## Net spin moments per atom for a set of crystals that contain zinc

For this part of the work we calculated the net spin moments per atom of 12 crystals that contain zinc, using r2SCAN as implemented in VASP 6.6.1, and the results are collected in the table below. The structures used here were relaxed beforehand with PBEsol. The mean atomic mass depends only on the formula, so it is not an outcome of the calculations.

```
crystal,structure,mean atomic mass (u),net moment per atom (μB)
GdZn,CsCl type,111.31,3.8
GdZnPO,R-3m,67.40,1.7
TbZn2Ga,Heusler,89.85,1.5
ZnFe2Co4Si,R-3m,55.11,1.3
MnZnO2,P-6m2,38.08,1.2
CaMn4ZnSe8,F-43m,68.36,1.1
ZnFeO2,P-6m2,38.31,1.0
YZnFeO4,R3m,39.16,0.7
ZnNi2O4,I4_1/a,35.25,0.3
Mg2ZnCuO4,P-6m2,30.19,0.1
ZnCu2SnO4,P-3m1,46.90,0.1
ZnFeO2,C2/m,38.31,0.0
```

The largest net spin moment per atom in the table belongs to GdZn (3.8 μB), and the smallest to ZnFeO2 (C2/m) (0.0 μB). Looking across the table, the mean atomic mass and the net spin moment per atom mostly move together, so that a higher mean atomic mass usually comes with a larger net spin moment per atom. The comparison between ZnCu2SnO4 and MnZnO2 runs the other way. Although the mean atomic mass of ZnCu2SnO4 is higher, at 46.90 u against 38.08 u, its net spin moment per atom is smaller, at 0.1 μB against 1.2 μB. A further exception appears in the comparison of ZnFeO2 (C2/m) with ZnNi2O4, where the higher mean atomic mass belongs to ZnFeO2 (C2/m) (38.31 u as opposed to 35.25 u) even though the net spin moment per atom of ZnFeO2 (C2/m), 0.0 μB, is smaller than that of ZnNi2O4, 0.3 μB.